## Calculated density of states near the Fermi level, change in volume per atom and distance to the site's neighbours for point defects in crystals that contain oxygen

For each of 10 point defects in crystals that contain oxygen, the density of states near the Fermi level, change in volume per atom and distance to the site's neighbours were calculated with PBE, using CP2K 2026.2, and are entered in the table.

```
crystal    crystal structure                     defect  DOS within 0.4 eV of the Fermi level (states/eV per atom)  change in volume (%)  mean distance to neighbours (Å)
TaWO4                   Cmmm                     25% Cl                                                       0.43                  16.7                           2.5207
Y2BiO2                I4/mmm                      10% S                                                       0.14                   4.1                           2.5121
RhRuO4                P2_1/c                   6.25% As                                                       0.59                   3.9                           2.1644
Ba2TaSnO6             P4/mmm                    16.7% H                                                       0.18                   3.5                           2.1781
Ti2NbWO8                  Pm                    12.5% F                                                       0.52                   2.7                           2.1837
TiRuO4               P-42_1m                    12.5% N                                                       0.53                   2.3                           2.0817
IrO2                P4_2/mnm  F-doped, cell of 24 atoms                                                       0.47                   1.2                           2.0955
WO2                   rutile                      25% N                                                       0.44                   1.0                           1.9781
Re2WO9                P4/mmm                    5.56% N                                                       0.17                   0.7                           1.8618
HfMoCO                  P3m1                     25% Nb                                                       0.45                  -1.0                           2.3009
```

Of all entries, RhRuO4 with 6.25% As shows the highest density of states near the Fermi level (0.59 states/eV per atom) and Y2BiO2 with 10% S the lowest (0.14 states/eV per atom). Between the density of states near the Fermi level and the distance to the site's neighbours there is no clear connection in this set.